### Table of work function and surface energy for films with (100) faces

Using PBEsol in VASP 6.6.1, we calculate the work function and surface energy for each of 8 films with (100) faces. The table shows the values.

| crystal | crystal structure | film | work function (eV) | surface energy (J/m²) |
|---|---|---|---|---|
| NiPtGe(100) | Pmmn | 4.2 Å | 4.92 | 1.547 |
| NiPdGe2(100) | Pmn2_1 | 3.5 Å | 4.85 | 1.302 |
| FeCo8(100) | I4/mmm | 3.7 Å | 4.46 | 2.930 |
| Al3Co2(100) | C2/m | 11.1 Å | 4.12 | 1.499 |
| TaW(100) | Cmmm | 8.0 Å | 4.10 | 3.692 |
| AlCu(100) | C2/m | 13.7 Å | 4.05 | 1.557 |
| MgPb(100) | C2/m | 5.5 Å | 3.96 | 0.461 |
| TiTa(100) | Cmmm | 9.7 Å | 3.57 | 2.226 |

No clear tendency connects surface energy and work function in the table. Of all entries, NiPtGe(100) shows the largest work function (4.92 eV) and TiTa(100) the smallest work function (3.57 eV).